## A table of Young's modulus, elastic constant C12 and volume per atom for crystals of four elements

Here are 9 crystals of four elements, each with its Young's modulus, elastic constant C12 and volume per atom as calculated with PET-MAD-S 1.6 in UPET 0.3.1.

```
crystal	Young's modulus (GPa)	C12 (GPa)	volume per atom (Å³)
GaIn6Sb2As5 (R3m)	62.5	35.10	29.40
Mg2GaAgS4 (I-42m)	54.8	53.41	22.14
Y3AlCdS7 (P6_3)	86.1	29.93	21.30
La2AsClF2 (P4mm)	80.7	45.17	20.38
CsHfTlF6 (P3m1)	25.6	25.14	18.38
Ga2In2N3F3 (R3)	119.8	112.04	13.62
Ti3Al2Mo3C4 (P-3m1)	262.7	81.99	12.42
VGaPb2O6 (P4/mmm)	237.6	125.63	11.71
TaAl2WN4 (P3m1)	309.2	159.53	11.41
```

The range of volume per atom runs from 11.41 Å³ for TaAl2WN4 up to 29.40 Å³ for GaIn6Sb2As5. Ordering the crystals by rising Young's modulus puts them roughly in order of falling volume per atom. The tendency does not hold for GaIn6Sb2As5 and CsHfTlF6. With 62.5 GPa, GaIn6Sb2As5 has a higher Young's modulus than CsHfTlF6 (25.6 GPa), while its volume per atom, 29.40 Å³, is larger than that of CsHfTlF6 (18.38 Å³).